## Results for crystals that contain tantalum: formation energy, density and volume per atom

Calculations with PET-MAD-S 1.6 in UPET give the formation energy, density and volume per atom of 13 crystals that contain tantalum, collected in the table.

\begin{tabular}{lrrrr}
\hline
crystal & structure & formation energy (eV/atom) & density (g/cm³) & volume per atom (Å³) \\
\hline
TaW & R-3m & 0.39 & 17.4 & 17.4 \\
Ta3Ru & Cmcm & -0.22 & 16.0 & 16.7 \\
Ta2Ru & I4/mmm & -0.32 & 15.5 & 16.5 \\
Ta4WC5 & Immm & -0.54 & 14.7 & 10.9 \\
Hf2Ta & P3m1 & 0.12 & 14.5 & 20.5 \\
HfTa2C3 & Immm & -0.88 & 13.9 & 11.5 \\
HfTiTaN3 & P3m1 & -1.65 & 11.7 & 10.6 \\
TaVCN & P4/mmm & -0.89 & 10.7 & 10.0 \\
TaNb2CN2 & Immm & -1.01 & 10.2 & 11.0 \\
TaSi2 & P6\_422 & -0.46 & 9.2 & 14.2 \\
TaNb4C2N3 & Pm & -1.03 & 9.2 & 11.1 \\
TaNb6N7 & R-3m & -1.12 & 9.2 & 10.8 \\
ZrTaC2 & P-6 & -0.25 & 9.1 & 13.5 \\
\hline
\end{tabular}

TaW has the highest formation energy in the table at 0.39 eV/atom, while HfTiTaN3 has the lowest at −1.65 eV/atom. Crystals with a larger volume per atom tend to have a higher formation energy as well. Compared with Ta4WC5, TaNb4C2N3 has a larger volume per atom, 11.1 Å³ against 10.9 Å³, and nevertheless a lower formation energy, −1.03 eV/atom against −0.54 eV/atom. The 5 crystals that contain nitrogen have a mean formation energy of −1.14 eV/atom, the others one of −0.27 eV/atom.